# Calculated formation energy, lattice parameter a and density of crystals of space group P-42m

For 12 crystals of space group P-42m we calculated the formation energy, lattice parameter a and density with SevenNet-l3i5 in SevenNet 0.13.0. The values are set out in the following table. It should be borne in mind that some of these crystals exist only on paper, and the calculations do not establish whether all of them can be made.

```
crystal    formation energy (eV/atom)   a (Å)  density (g/cm³)
Zn4TeSe2S                      -0.654  5.7873              5.0
Si6GeSn                         0.090  5.6466              3.3
Si6SnC                          0.199  5.4283              3.3
Zr3HfO8                        -3.355  5.1364              6.9
Zr2HfGeO8                      -2.971  5.1122              7.0
HfSn3O8                        -1.984  5.0918              7.8
Sc3In5N8                       -0.570  4.9974              5.5
ZrTi3O8                        -3.013  4.8988              4.8
HfTi3O8                        -3.063  4.8746              6.0
YAlGa2N4                       -0.824  4.7631              4.9
ScGa2InN4                      -0.601  4.7220              5.5
Al2GaAsN4                      -0.523  4.5736              4.4
```

Averaged over the 4 crystals that contain hafnium, the density is 6.9 g/cm³. For the others the mean is 4.6 g/cm³. On the whole, crystals with a higher density have a lower formation energy. Compare Sc3In5N8 with ZrTi3O8: density 5.5 g/cm³ against 4.8 g/cm³, formation energy -0.570 eV/atom against -3.013 eV/atom. Here the higher density comes with a higher formation energy, contrary to the tendency. The comparison of HfSn3O8 with HfTi3O8 also runs counter to the pattern. The density is higher for HfSn3O8 (7.8 g/cm³ against 6.0 g/cm³), whereas the formation energy of HfSn3O8 is higher (-1.984 eV/atom against -3.063 eV/atom).